# Crystals that contain sulfur: mean nearest-neighbour distance and lattice thermal conductivity at 300 K

The table lists the mean nearest-neighbour distance and lattice thermal conductivity at 300 K of 7 crystals that contain sulfur, calculated with PBEsol in the unnamed plane-wave code.

```json
[
  {"crystal": "MgHg4S5 (I-4m2)", "mean nearest-neighbour distance (Å)": 2.515, "lattice thermal conductivity at 300 K (W/(m K))": 1.46},
  {"crystal": "Cd3HgS4 (P3m1)", "mean nearest-neighbour distance (Å)": 2.525, "lattice thermal conductivity at 300 K (W/(m K))": 3.68},
  {"crystal": "SnS2 (Fd-3m)", "mean nearest-neighbour distance (Å)": 2.573, "lattice thermal conductivity at 300 K (W/(m K))": 6.19},
  {"crystal": "Cu3SbS4 (I-42m)", "mean nearest-neighbour distance (Å)": 2.286, "lattice thermal conductivity at 300 K (W/(m K))": 7.28},
  {"crystal": "CdZnS2 (Pmn2_1)", "mean nearest-neighbour distance (Å)": 2.367, "lattice thermal conductivity at 300 K (W/(m K))": 9.91},
  {"crystal": "Cu2ZnSnS4 (P-42c)", "mean nearest-neighbour distance (Å)": 2.299, "lattice thermal conductivity at 300 K (W/(m K))": 12.09},
  {"crystal": "Zn2AlCuS4 (I-42m)", "mean nearest-neighbour distance (Å)": 2.282, "lattice thermal conductivity at 300 K (W/(m K))": 15.26}
]
```

Of all entries, SnS2 has the largest mean nearest-neighbour distance, at 2.573 Å, and Zn2AlCuS4 the smallest, at 2.282 Å. As the lattice thermal conductivity at 300 K rises, the mean nearest-neighbour distance mostly drops, though not in every case. Compare SnS2 and MgHg4S5: SnS2 has the higher lattice thermal conductivity at 300 K, 6.19 W/(m K) against 1.46 W/(m K), yet its mean nearest-neighbour distance of 2.573 Å is larger than the 2.515 Å found for MgHg4S5.